### Table: elastic constant C11, elastic constant C33 and bulk modulus of crystals of three elements

This entry records the elastic constant C11, elastic constant C33 and bulk modulus of 14 crystals of three elements. The values came from PET-MAD-S 1.6 calculations run in UPET 0.3.1.

| crystal | C11 (GPa) | C33 (GPa) | bulk modulus (GPa) |
|---|---|---|---|
| GaIn6P7 (R3m) | 114.18 | 127 | 65.91 |
| TaMoC2 (P-6m2) | 490.52 | 589 | 252.03 |
| Mg4Te3S (P-4m2) | 62.67 | 50 | 39.30 |
| Nb5CN4 (R-3m) | 386.48 | 343 | 271.99 |
| Ta3WC4 (R-3m) | 464.49 | 407 | 278.03 |
| VMoC2 (P4/mmm) | 440.72 | 567 | 272.49 |
| V3WP4 (P-3m1) | 291.15 | 380 | 187.52 |
| InBP2 (R3m) | 132.60 | 242 | 88.24 |
| ZnGeN2 (R3m) | 303.80 | 326 | 159.33 |
| BaMg2Pb (P4/mmm) | 33.75 | 49 | 27.48 |
| LiAl2Cu (P-3m1) | 142.60 | 73 | 36.78 |
| Si4PbC5 (I-4) | 361.09 | 335 | 196.52 |
| HgCdTe2 (P3m1) | 58.86 | 70 | 38.86 |
| K4CdAs2 (R-3m) | 29.36 | 40 | 16.48 |

A higher elastic constant C11 tended to go with a higher elastic constant C33 in this table. Si4PbC5 and V3WP4 were one exception. Although Si4PbC5 had the higher elastic constant C11 (361.09 GPa, against 291.15 GPa for V3WP4), its elastic constant C33 of 335 GPa was lower than the 380 GPa of V3WP4.

Averaged over the 5 crystals that contain carbon, the elastic constant C33 was 448 GPa, against 151 GPa for the rest. At the top of the range for elastic constant C33 stood TaMoC2 with 589 GPa, and at the bottom stood K4CdAs2 with 40 GPa.